**Crystals that contain zinc and their calculated minimum direct gap and effective electron mass**

This table gives the minimum direct gap and effective electron mass of 11 crystals that contain zinc as calculated with PBE in GPAW 26.7.0. The geometries come from a prior relaxation with PBEsol, a method other than the one used for the properties. Mean atomic masses were worked out from the formulas and do not depend on the method of calculation.

```
crystal           mean atomic mass (u)  minimum direct gap (eV)  electron mass (mₑ)
ZnSiS3 (Cc)                      37.93                    2.680                0.63
Li2ZnCdF6 (R3)                   30.57                    3.958                0.54
Cs6ZnSnS6 (Cm)                   83.85                    2.014                0.46
ZnTeO4 (F-43m)                   42.83                    1.730                0.44
ZnBe3SeO3 (Pm)                   27.42                    0.428                0.38
Mg3ZnSeS3 (Pmm2)                 39.18                    2.670                0.23
ZnCdSn2O6 (R3)                   51.12                    1.393                0.18
Mg3ZnSe4 (P3m1)                  56.77                    1.993                0.17
MgZn2CdO4 (P3m1)                 41.43                    0.476                0.17
Zn4TeSeS2 (Pmm2)                 66.53                    1.224                0.13
Zn2CdTeS2 (P3m1)                 72.48                    0.359                0.11
```

The minimum direct gap and the effective electron mass move mostly in the same direction: a larger minimum direct gap usually goes with a larger effective electron mass. Mg3ZnSe4 and ZnBe3SeO3 go against this tendency: Mg3ZnSe4 has the larger minimum direct gap (1.993 eV against 0.428 eV), yet its effective electron mass is smaller, 0.17 mₑ against 0.38 mₑ. ZnSiS3 and Mg3ZnSeS3 sit almost level in minimum direct gap (2.680 eV and 2.670 eV), while their effective electron mass values, 0.63 mₑ and 0.23 mₑ, are well apart. Of all crystals in the table, Li2ZnCdF6 has the largest minimum direct gap, at 3.958 eV, and Zn2CdTeS2 the smallest, at 0.359 eV.